# Maximum atomic spin moment and gap between filled and empty levels: results for point defects in crystals that contain oxygen

Calculations with MGGAC in VASP gave maximum atomic spin moment and gap between filled and empty levels for 9 point defects in crystals that contain oxygen, as tabulated below. Structural relaxation was done separately, with r2SCAN, before these runs.

| crystal | crystal structure | defect | max. spin moment of an atom (μB) | gap between filled and empty levels (eV) |
|---|---|---|---|---|
| Ba3Nb2O8 | R-3m | Ge-doped, cell of 26 atoms | 0.33 | 0.000 |
| PbTiO3 | P4mm | Te-doped, cell of 40 atoms | 0.27 | 0.000 |
| LiTaO3 | R3c | Pb-doped, cell of 40 atoms | 0.14 | 0.000 |
| AlAgO2 | Pna2_1 | Zn-doped, cell of 32 atoms | 0.12 | 0.000 |
| MgO | rock salt | Ga-doped, cell of 32 atoms | 0.41 | 0.000 |
| Ta2O5 | Cmmm | 25% Mo | 0.87 | 0.171 |
| TaGa2SbO8 | Cmmm | Ga vacancy, cell of 23 atoms | 0.73 | 0.828 |
| CaV2O6 | C2/m | Sn-doped, cell of 27 atoms | 0.76 | 1.472 |
| SrTiO3 | cubic perovskite | Mn-doped, cell of 40 atoms | 2.75 | 2.099 |

Values of maximum atomic spin moment range from 0.12 μB for Zn-doped AlAgO2 to 2.75 μB for Mn-doped SrTiO3. In most pairs of crystals, the one with the larger maximum atomic spin moment also has the larger gap between filled and empty levels. An exception: Ta2O5 with 25% Mo has a maximum atomic spin moment of 0.87 μB against 0.73 μB for the Ga vacancy in TaGa2SbO8, so the larger value, but a gap between filled and empty levels of 0.171 eV against 0.828 eV, which is smaller.